### Work function and density of states near the Fermi level for a set of single layers

In this exercise we work with 19 single layers, whose work function and density of states near the Fermi level were computed at the rSCAN level in GPAW. These values were computed on structures relaxed beforehand with PBEsol.

| crystal | work function (eV) | DOS within 0.2 eV of the Fermi level (states/eV per atom) |
|---|---|---|
| PdBr2 | 5.56 | 2.036 |
| NbO2 | 7.23 | 0.724 |
| VWSe2S2 | 5.74 | 0.575 |
| TiWSe2S2 | 5.87 | 0.537 |
| ReMoS4 | 4.68 | 0.475 |
| ReW2S6 | 4.14 | 0.469 |
| NbMoS4 | 6.23 | 0.443 |
| Ta3SnSe8 | 5.03 | 0.428 |
| ReMoSe4 | 4.47 | 0.410 |
| FeRhO4 | 7.31 | 0.400 |
| ZrTiPTe2 | 5.15 | 0.398 |
| NbSnS4 | 6.16 | 0.377 |
| WSnSe4 | 5.34 | 0.370 |
| ReMoTe4 | 4.53 | 0.332 |
| CrPbTe3 | 4.98 | 0.305 |
| TiTeS | 5.15 | 0.260 |
| Nb2CO2 | 5.89 | 0.190 |
| TiSnSe4 | 5.90 | 0.173 |
| CdFePBr | 5.41 | 0.171 |

Reading down the column, FeRhO4 has the largest work function, 7.31 eV, and ReW2S6 the smallest, 4.14 eV. No clear connection between work function and density of states near the Fermi level can be read from these values. If only the 3 crystals that contain oxygen are taken, the mean work function is 6.81 eV. Without them it is 5.27 eV.